Calculated minimum optical phonon frequency, mean nearest-neighbour distance and formation energy of crystals of three elements

For 11 crystals of three elements, the minimum optical phonon frequency, mean nearest-neighbour distance and formation energy were calculated with PET-OMat-S+D3(BJ). The program used was UPET 0.3.1. The table below shows the results.

```
crystal  structure  min. optical phonon at Γ (cm⁻¹)  mean nearest-neighbour distance (Å)  formation energy (eV/atom)
GeSn2N4         Pm                             -157                               1.9477                        0.07
B3As3N8         Pm                              -86                               1.6472                        0.06
Rb5PH2      P4/mmm                               29                               2.9152                       -0.13
Li3InN2   I4_1/amd                             -237                               1.9262                       -0.27
Al3As2P     P6_3mc                               45                               2.4067                       -0.45
Li5PH2      P4/mmm                              254                               2.0175                       -0.51
Cd4SnS6         Cc                               31                               2.4766                       -0.59
ZrSn3S8       P2/m                               48                               2.5703                       -0.80
Sc2SeS2      P-3m1                              -30                               2.4535                       -1.53
Sc4InN5       I4/m                              174                               2.1991                       -1.66
Y2Sc3N5     I4/mmm                              105                               2.2626                       -1.98
```

- The highest minimum optical phonon frequency in the table belongs to Li5PH2 (254 cm⁻¹), and the lowest to Li3InN2 (-237 cm⁻¹).
- As a rule of thumb for this table, the higher the minimum optical phonon frequency, the lower the formation energy. Not every pair of crystals follows it.
- Al3As2P and Sc2SeS2 do not follow this tendency. Al3As2P has the higher minimum optical phonon frequency (45 cm⁻¹ against -30 cm⁻¹), but its formation energy is higher (-0.45 eV/atom against -1.53 eV/atom).
- If we take the 3 crystals that contain phosphorus, their average minimum optical phonon frequency is 109 cm⁻¹. The remaining crystals average -19 cm⁻¹.

In the table of phonon frequencies, a negative value stands for an imaginary frequency. An imaginary frequency means that the structure is not stable in this form.